# Volume per atom, maximum zone-centre phonon frequency without LO shift, density and minimum optical phonon frequency of crystals of space group I4/mmm that contain oxygen

For 12 crystals of space group I4/mmm that contain oxygen, this entry gives volume per atom, maximum zone-centre phonon frequency without LO shift, density and minimum optical phonon frequency as obtained from MACE-MPA-0 calculations in MACE.

| crystal | volume per atom (Å³) | max. phonon at Γ, no LO shift (cm⁻¹) | density (g/cm³) | min. optical phonon at Γ (cm⁻¹) |
|---|---|---|---|---|
| Rb2Li2Br2O | 25.3 | 403.60 | 3.38 | -205 |
| Bi2SeO2 | 19.1 | 417.44 | 9.21 | 27 |
| BaO2 | 17.4 | 921.20 | 5.38 | 161 |
| BaCu2O2 | 14.4 | 353.88 | 6.85 | -173 |
| La2AsO2 | 20.6 | 450.80 | 6.20 | -35 |
| Sr2AlO4 | 13.4 | 542.44 | 4.72 | 114 |
| Zr2Pb3O7 | 15.7 | 695.13 | 8.10 | -107 |
| Sr5Se4O | 29.0 | 356.06 | 4.41 | -133 |
| Sb2SeO2 | 17.5 | 384.67 | 6.73 | -90 |
| As2SeO2 | 14.8 | 471.91 | 5.85 | -128 |
| Ba2GeO4 | 15.4 | 510.47 | 6.32 | 90 |
| Zr3GeO8 | 11.0 | 640.20 | 5.99 | -376 |

No clear relation between density and volume per atom appears in this table. For any crystal, the density follows from two numbers: the mean atomic mass and the volume per atom. Their quotient, with u and Å³, times 1.6605 is the density in g/cm³. Between Rb2Li2Br2O, at 3.38 g/cm³, and Bi2SeO2, at 9.21 g/cm³, lie all other densities of the table. By convention, imaginary phonon frequencies are listed in the table as negative numbers. Any such value indicates that the structure is unstable in this form.